We calculated the surface energy and mean nearest-neighbour distance of 11 films that contain molybdenum with PET-OMAD-S, using UPET. The results are listed below.

```
crystal          crystal structure    film  surface energy (J/m²)  mean nearest-neighbour distance (Å)
WMo2(001)                   I4/mmm   4.7 Å                  3.620                                 2.63
W3Mo2(100)                    C2/m  12.8 Å                  3.620                                 2.63
Ta2WMo2(100)                  C2/m   6.5 Å                  3.168                                 2.62
W2Mo5(100)                    C2/m   4.7 Å                  3.509                                 2.47
MoP(11-20)                 WC type   4.8 Å                  2.489                                 2.38
MoN(10-10)                P6_3/mmc   9.9 Å                  1.806                                 2.11
NbMo2CN2(11-20)               P3m1   7.3 Å                  2.725                                 2.08
NbMoN2(11-20)                P-6m2   4.3 Å                  2.509                                 2.06
VMoC(100)                    I-4m2   4.2 Å                  2.363                                 2.05
HfMoN2(11-20)                P-6m2   3.6 Å                  1.490                                 2.02
MoO2(001)                 P4_2/mnm   6.7 Å                  1.608                                 1.93
```

The mean surface energy is 3.479 J/m² among the 4 crystals that contain tungsten and 2.141 J/m² among the rest. Compared pair by pair, the crystal whose surface energy is higher usually has the larger mean nearest-neighbour distance too. The tendency does not hold for NbMo2CN2(11-20) and MoP(11-20). Although NbMo2CN2(11-20) has a higher surface energy (2.725 J/m² against 2.489 J/m²), its mean nearest-neighbour distance of 2.08 Å is smaller than the 2.38 Å of MoP(11-20).